## Comparing crystals that contain silicon by Debye temperature, elastic constant C12 and formation energy

In this example, UPET and PET-MAD-S 1.6 were used to calculate the Debye temperature, elastic constant C12 and formation energy for 8 crystals that contain silicon, and the results are collected in the table below.

```
crystal	structure	elastic Debye temperature (K)	C12 (GPa)	formation energy (eV/atom)
SiGeC6	P-4m2	1231.8	43.78	0.62
SiGeSn2	R3m	235.8	31.31	0.19
HfMoSiC	R3m	432.6	117.26	-0.47
Zr5SiN8	R-3m	558.4	147.61	-1.54
TiMoSiC	R3m	579.5	99.82	-0.52
Si3C	P3m1	694.5	49.58	0.28
Zr2Si3GeN8	R3m	652.0	190.15	-0.92
Mo2SiC	R-3m	440.9	131.64	-0.09
```

As a general pattern, the elastic constant C12 tends to be lower where the formation energy is higher. Some crystals may not follow it. Exceptions do occur, such as Mo2SiC compared with TiMoSiC. With -0.09 eV/atom against -0.52 eV/atom, Mo2SiC has the higher formation energy, but its elastic constant C12 (131.64 GPa) is higher than that of TiMoSiC (99.82 GPa).